### Crystals of four elements, with density and mean nearest-neighbour distance

For each of 12 crystals of four elements, density and mean nearest-neighbour distance are given. These were obtained with PBE, run in VASP.

```
crystal             density (g/cm³)  mean nearest-neighbour distance (Å)
Ni2AsPS2 (P2_1)                 5.3                                2.262
LaScNb2O8 (I-4)                 5.4                                1.962
LiTa2AuO6 (R3)                  9.2                                2.008
AlInCu2O4 (Imm2)                5.7                                1.910
Fe3NiPdPt (Pmm2)               11.1                                2.548
Al2Ga4AsN5 (P3m1)               4.8                                1.981
Li6LaYP4 (P2/m)                 3.2                                2.578
Mg4HfGeO8 (P3m1)                4.7                                1.917
Ta2VMoSi8 (P4/mmm)              7.3                                2.606
HfTaNbN3 (Imm2)                12.3                                2.196
ZrTiSiGe (Pmm2)                 5.8                                2.650
ZrHfS3O (Pm)                    5.3                                2.316
```

The mean nearest-neighbour distance ranges from 1.910 Å for AlInCu2O4 to 2.650 Å for ZrTiSiGe. Knowing the mean nearest-neighbour distance of a crystal here says little about its density. For LiTa2AuO6 and Al2Ga4AsN5, the mean nearest-neighbour distance is nearly identical (2.008 Å, 1.981 Å), while the density is clearly different (9.2 g/cm³, 4.8 g/cm³).